The table lists the net spin moment per atom, mean nearest-neighbour distance and surface energy of 13 films with (110) faces. All values were calculated with PBE in the unnamed plane-wave code.

<table>
<tr><th>crystal</th><th>crystal structure</th><th>film</th><th>net moment per atom (μB)</th><th>mean nearest-neighbour distance (Å)</th><th>surface energy (J/m²)</th></tr>
<tr><td>Cu2P2O7(110)</td><td>C2/m</td><td>5.2 Å</td><td>0.2</td><td>1.62</td><td>0.3</td></tr>
<tr><td>FeCoPd2(110)</td><td>Pmmm</td><td>4.4 Å</td><td>1.5</td><td>2.50</td><td>1.6</td></tr>
<tr><td>NiPt(110)</td><td>P4/mmm</td><td>5.8 Å</td><td>0.6</td><td>2.60</td><td>2.1</td></tr>
<tr><td>NaFeF3(110)</td><td>Cmcm</td><td>12.1 Å</td><td>0.8</td><td>2.07</td><td>0.4</td></tr>
<tr><td>Fe4Co(110)</td><td>I4/m</td><td>4.5 Å</td><td>2.6</td><td>2.42</td><td>2.6</td></tr>
<tr><td>HfVO4(110)</td><td>I4_1md</td><td>4.7 Å</td><td>0.2</td><td>1.84</td><td>0.8</td></tr>
<tr><td>CoCu3(110)</td><td>Fm-3m</td><td>4.1 Å</td><td>0.4</td><td>2.44</td><td>1.5</td></tr>
<tr><td>MnFeNi(110)</td><td>I4mm</td><td>6.9 Å</td><td>1.6</td><td>2.41</td><td>2.1</td></tr>
<tr><td>Al2CoNi(110)</td><td>P4/mmm</td><td>6.1 Å</td><td>0.1</td><td>2.45</td><td>1.8</td></tr>
<tr><td>Ni2PdPt(110)</td><td>Pmmm</td><td>6.5 Å</td><td>0.6</td><td>2.59</td><td>1.6</td></tr>
<tr><td>ScTaCo2(110)</td><td>P4/mmm</td><td>8.7 Å</td><td>0.2</td><td>2.52</td><td>1.7</td></tr>
<tr><td>Co(110)</td><td>fcc</td><td>15.0 Å</td><td>1.7</td><td>2.43</td><td>2.4</td></tr>
<tr><td>FeCo3B2(110)</td><td>Fmm2</td><td>5.5 Å</td><td>1.0</td><td>2.04</td><td>2.6</td></tr>
</table>

NiPt(110) has the largest mean nearest-neighbour distance in the table, 2.60 Å. Cu2P2O7(110) has the smallest, 1.62 Å. Knowing the surface energy of a crystal here says little about its mean nearest-neighbour distance.